# Calculated density of states near the Fermi level, elastic constant C11, elastic constant C12 and lattice parameter a of crystals with the bcc structure

The table lists the density of states near the Fermi level, elastic constant C11, elastic constant C12 and lattice parameter a of 7 crystals with the bcc structure, as calculated with LDA in Quantum ESPRESSO 7.5.

```
crystal  DOS within 0.2 eV of the Fermi level (states/eV per atom)  C11 (GPa)  C12 (GPa)  a (Å)
Ti                                                           2.024      108.2        125  3.166
Ta                                                           1.274      308.7        176  3.252
Cr                                                           0.689      573.3        165  2.790
Mo                                                           0.616      519.2        180  3.110
Sn                                                           0.559       52.8         65  3.700
In                                                           0.438       50.5         54  3.654
Tl                                                           0.433       48.3         42  3.787
```

Where the density of states near the Fermi level is higher, the lattice parameter a is usually smaller. Not all crystals follow this pattern. For Ti, the density of states near the Fermi level is 2.024 states/eV per atom and thus higher than the 0.689 states/eV per atom of Cr, while the lattice parameter a of Ti (3.166 Å) is larger than that of Cr (2.790 Å). At the top of the range in density of states near the Fermi level stands Ti with 2.024 states/eV per atom. At the bottom stands Tl with 0.433 states/eV per atom.